For 6 crystals of space group P3m1, the lattice parameters a were calculated with PBEsol+U, using the unnamed plane-wave code. The table collects the results. No calculation enters the mean atomic mass, which is fixed by the formula of each crystal.

| crystal | a (Å) | mean atomic mass (u) |
|---|---|---|
| Pb2TeSe | 5.286 | 155.24 |
| Hg2TeSe | 4.470 | 151.94 |
| Zn2TeSe | 4.141 | 84.33 |
| MgZnSe2 | 4.089 | 61.91 |
| SrCeO3 | 3.817 | 55.15 |
| ZnCdO2 | 3.377 | 52.45 |

The largest lattice parameter a belongs to Pb2TeSe (5.286 Å), the smallest lattice parameter a to ZnCdO2 (3.377 Å). Without a single exception, the crystals keep the same sequence whether sorted by lattice parameter a or by mean atomic mass. For the lattice parameter a, the mean is 4.632 Å over the 3 crystals that contain tellurium and 3.761 Å over all others.